For each of 17 point defects in crystals that contain manganese, outward shift of the neighbours, defect formation energy and maximum shift of a host atom are given. These were obtained with PET-OMat-S, run in UPET 0.3.1.

| crystal | crystal structure | defect | mean outward shift of neighbours (Å) | defect formation energy (eV) | max. shift of a host atom (Å) |
|---|---|---|---|---|---|
| MnNiSb | half-Heusler | Sb-on-Ni antisite, cell of 24 atoms | 0.249 | 3.67 | 0.33 |
| MnSi | P2_13 | Mn vacancy, cell of 31 atoms | -0.043 | 1.86 | 0.20 |
| MnPd2 | Pnma | Mn-on-Pd antisite (site 1 of 2), cell of 24 atoms | -0.002 | 0.50 | 0.16 |
| MnHg | CsCl type | Mn vacancy, cell of 31 atoms | -0.132 | 0.16 | 0.13 |
| LiMn2InTe4 | I-42m | In-on-Mn antisite, cell of 32 atoms | 0.121 | -0.40 | 0.12 |
| MgMnCr4Se8 | F-43m | Cr vacancy, cell of 27 atoms | 0.100 | 2.42 | 0.12 |
| MnAlAu2 | Heusler | Au-on-Al antisite, cell of 32 atoms | 0.106 | 0.72 | 0.11 |
| MnCoB2 | I-4m2 | Mn vacancy, cell of 31 atoms | -0.012 | 2.33 | 0.10 |
| Na2MnZnSb2 | P-4m2 | Na vacancy, cell of 23 atoms | -0.007 | 0.94 | 0.10 |
| TaMnB4 | R3m | Mn vacancy, +1% biaxial strain in the (0001) plane, cell of 23 atoms | -0.026 | 2.75 | 0.08 |
| MnGa2Se4 | I-42m | Ga-on-Mn antisite, cell of 28 atoms | -0.049 | -0.06 | 0.07 |
| La2MnSb4 | P-4m2 | Sb vacancy (site 2 of 3), cell of 27 atoms | 0.006 | 1.27 | 0.05 |
| Sc2MnPt9 | P4/mmm | Mn-on-Pt antisite (site 1 of 4), cell of 24 atoms | -0.026 | 0.01 | 0.05 |
| MnPd | CsCl type | Mn vacancy, cell of 31 atoms | -0.022 | 0.92 | 0.02 |
| MnFe2Ge | R-3m | Mn vacancy, cell of 31 atoms | 0.002 | 1.69 | 0.02 |
| MnFePd6 | Fm-3m | Pd-on-Mn antisite, cell of 32 atoms | 0.019 | 1.04 | 0.02 |
| MnCo2Ni | Pmm2 | Ni-on-Co antisite (next to 6 Co, 4 Mn and 2 Ni), cell of 32 atoms | 0.006 | -0.14 | 0.01 |

At 3.67 eV, the defect formation energy of the Sb-on-Ni antisite in MnNiSb is the highest in the table. The lowest is that of the In-on-Mn antisite in LiMn2InTe4, at -0.40 eV. The maximum shift of a host atom and the defect formation energy vary independently of each other in this set, as far as can be seen.

All defects are taken as neutral, with energies referred to exchange of atoms with the pure elements.